We ran PBEsol calculations in VASP 6.6.1 for 10 point defects in crystals that contain oxygen and report their defect formation energy and maximum gap near the Fermi level in the following table.

| crystal | crystal structure | defect | defect formation energy (eV) | max. gap near the Fermi level (eV) |
|---|---|---|---|---|
| SrWO4 | I4_1/a | W vacancy, cell of 23 atoms | 17.183 | 1.741 |
| LiGaMo2O8 | P-1 | O vacancy (site 4 of 8), cell of 23 atoms | 4.457 | 1.784 |
| AlGa2InO6 | Cm | O vacancy (next to 2 Al, 1 Ga and 1 In), cell of 29 atoms | 4.441 | 2.036 |
| Ba3Ti2SnO9 | Cmm2 | O vacancy (next to 1 Sn and 1 Ti), cell of 29 atoms | 4.151 | 1.671 |
| Mg3ZnO4 | Pm-3m | Zn-on-Mg antisite, cell of 32 atoms | 2.884 | 2.091 |
| ZrTiPb2O6 | P4mm | Li interstitial, cell of 31 atoms | −0.224 | 2.108 |
| ZrTiMn2O6 | R3 | O interstitial, cell of 41 atoms | −0.352 | 0.301 |
| HfTiO4 | I-4m2 | Hf-on-Ti antisite, cell of 30 atoms | −1.484 | 2.514 |
| Sc2AlGaO6 | R3 | Al-on-Ga antisite, cell of 40 atoms | −2.840 | 4.361 |
| LaAl2BiO6 | I-42m | La-on-Bi antisite, cell of 40 atoms | −6.297 | 3.272 |

The largest maximum gap near the Fermi level belongs to the Al-on-Ga antisite in Sc2AlGaO6, at 4.361 eV. The smallest belongs to the O interstitial in ZrTiMn2O6, at 0.301 eV. In most cases, the crystal with the larger maximum gap near the Fermi level has the lower defect formation energy. Compare the O vacancy in AlGa2InO6 and the O interstitial in ZrTiMn2O6: the O vacancy in AlGa2InO6 has a larger maximum gap near the Fermi level, 2.036 eV against 0.301 eV, and still its defect formation energy of 4.441 eV is higher than the −0.352 eV of the O interstitial in ZrTiMn2O6. Likewise, the O vacancy in LiGaMo2O8 has a larger maximum gap near the Fermi level than the O vacancy in Ba3Ti2SnO9, at 1.784 eV compared with 1.671 eV, and still its defect formation energy is higher, with 4.457 eV for the O vacancy in LiGaMo2O8 against 4.151 eV for the O vacancy in Ba3Ti2SnO9. The defect energies are given for neutral defects, with atoms exchanged with the pure elements.